**Table of minimum direct gaps for crystals of space group R-3m that contain nitrogen**

The calculations used vdW-DF-cx as implemented in SIESTA. They were carried out for 6 crystals of space group R-3m that contain nitrogen. The table gives the resulting minimum direct gaps. Each crystal structure was first relaxed with PBE. The present values were calculated afterwards. The mean atomic mass was taken from the formula. The calculations do not affect it.

| crystal | mean atomic mass (u) | minimum direct gap (eV) |
|---|---|---|
| Zr3Sn3N8 | 52.99 | 1.70 |
| ScAlN2 | 24.99 | 1.54 |
| Zr3Si3N8 | 33.57 | 1.47 |
| Zr3Ge3N8 | 43.12 | 1.41 |
| ScInN2 | 46.95 | 1.38 |
| ScGaN2 | 35.67 | 1.27 |

The minimum direct gap and the mean atomic mass show no clear relation in this table. The minimum direct gap does not follow one direction in the series Zr3Si3N8 1.47 eV, Zr3Ge3N8 1.41 eV, Zr3Sn3N8 1.70 eV. Only one element is replaced, each time by the next one down its group.